## Crystals that contain oxygen: band gaps

Calculations with r2SCAN+D3(BJ) in GPAW gave the band gaps of 13 crystals that contain oxygen. The table shows the results. Before these calculations, the structures were relaxed with a different method, PBEsol. Unlike the other columns, the mean atomic mass is not computed. It is fixed by the formula.

```
crystal,mean atomic mass (u),band gap (eV)
SiO2 (rutile),20,6.442
SiO2 (I4_1/amd),20,7.099
Li4TeO5 (P-1),24,3.530
Si2GeO6 (C222),25,5.348
Li2TeO4 (Cmcm),29,2.715
LiIO3 (P6_3),36,3.672
ZnCdGe2O6 (R3),42,2.588
Li2PbO3 (Cmc2_1),45,1.541
LiInO (P4/mmm),46,0.000
SnO2 (rutile),50,1.705
SnO2 (P3_221),50,2.314
ZnCdO2 (P3m1),52,0.391
Au8SO3 (P-42m),138,0.754
```

Of all crystals here, SiO2 (I4_1/amd) has the largest band gap, with 7.099 eV. At the other end is LiInO, with 0.000 eV. Crystals with a larger band gap mostly have a lower mean atomic mass.

SnO2 (P3_221) and Li2PbO3 break the pattern. The band gap is 2.314 eV for SnO2 (P3_221) and 1.541 eV for Li2PbO3. The mean atomic mass is 50 u for SnO2 (P3_221) and 45 u for Li2PbO3, so that of SnO2 (P3_221) is higher. Crystals that contain silicon number 3. On average their band gap is 6.296 eV, against 1.921 eV for the others.